All the values in the table below come from calculations, not measurements: LDA in CP2K was used to work out the maximum atomic spin moment and gap between filled and empty levels of 8 point defects in crystals that contain nitrogen.

```
crystal  crystal structure                                                               defect  max. spin moment of an atom (μB)  gap between filled and empty levels (eV)
GaAlN2               P-4m2                                           Ge-doped, cell of 32 atoms                             0.456                                      0.00
NaNO3                 R-3c                                                              16.7% F                             0.461                                      0.65
Ga3AlN4               Cmm2  Al vacancy, +1% biaxial strain in the (110) plane, cell of 31 atoms                             0.654                                      0.26
AlN            zinc blende                                           Co-doped, cell of 54 atoms                             2.650                                      0.00
Si5GeN8                I-4                           Si vacancy (site 1 of 2), cell of 55 atoms                             0.694                                      0.24
GaAl3N4              P-43m                                         Al vacancy, cell of 31 atoms                             0.662                                      0.58
GaN            zinc blende                                                             12.5% Cr                             2.819                                      0.00
ScAl5N6                 R3                                           Pb-doped, cell of 48 atoms                             0.309                                      0.00
```

Knowing the maximum atomic spin moment of a crystal in this table tells us little about its gap between filled and empty levels. Compare Ge-doped GaAlN2 with NaNO3 with 16.7% F. Their maximum atomic spin moment is almost identical, at 0.456 μB and 0.461 μB, yet the gap between filled and empty levels is 0.00 eV for Ge-doped GaAlN2 and 0.65 eV for NaNO3 with 16.7% F.